# Calculated Poisson's ratio, bulk modulus, transverse speed of sound and mean nearest-neighbour distance of crystals of space group Imm2 that contain sulfur

For 16 crystals of space group Imm2 that contain sulfur we calculated the Poisson's ratio, bulk modulus, transverse speed of sound and mean nearest-neighbour distance with Stillinger-Weber in LAMMPS, and the results are in the table below.

| crystal | Poisson's ratio | bulk modulus (GPa) | transverse speed of sound (km/s) | mean nearest-neighbour distance (Å) |
|---|---|---|---|---|
| Hg5Te4S | 0.355 | 46.5 | 1.359 | 2.6918 |
| Hg5TeSe2S2 | 0.348 | 54.1 | 1.508 | 2.6058 |
| ZnHg2Te2S | 0.362 | 55.1 | 1.516 | 2.5976 |
| Hg7Se6S | 0.338 | 53.7 | 1.543 | 2.6055 |
| Hg5TeSeS3 | 0.350 | 57.4 | 1.549 | 2.5854 |
| ZnHg2S3 | 0.365 | 70.2 | 1.759 | 2.4102 |
| Cd2HgTe2S | 0.309 | 48.1 | 1.810 | 2.6807 |
| Cd4HgTe4S | 0.309 | 46.6 | 1.812 | 2.6938 |
| CdHg2S3 | 0.306 | 65.9 | 2.086 | 2.5304 |
| Cd5TeSe2S2 | 0.256 | 53.6 | 2.389 | 2.5788 |
| Zn7SeS6 | 0.354 | 80.0 | 2.466 | 2.3523 |
| Zn5TeSe3S | 0.320 | 77.1 | 2.480 | 2.4574 |
| Zn5SeS4 | 0.346 | 81.5 | 2.547 | 2.3575 |
| ZnCd4Se2S3 | 0.265 | 61.7 | 2.589 | 2.4836 |
| ZnCd2S3 | 0.279 | 65.4 | 2.703 | 2.4106 |
| Zn3Cd4S7 | 0.280 | 70.0 | 2.809 | 2.4158 |

There is a rough trend that the transverse speed of sound is lower where the Poisson's ratio is higher. ZnHg2S3 and Hg5TeSe2S2 go the other way. Although the Poisson's ratio of ZnHg2S3 (0.365) is higher than that of Hg5TeSe2S2 (0.348), the transverse speed of sound of ZnHg2S3 (1.759 km/s) is higher than that of Hg5TeSe2S2 (1.508 km/s). For Hg5TeSeS3 and Zn5SeS4 the Poisson's ratio is nearly the same (0.350 vs. 0.346), but the transverse speed of sound differs noticeably (1.549 km/s vs. 2.547 km/s). Crystals that contain cadmium (7 of them) have a mean Poisson's ratio of 0.286, compared with 0.349 for the others. The Poisson's ratio ranges from 0.256 for Cd5TeSe2S2 up to 0.365 for ZnHg2S3.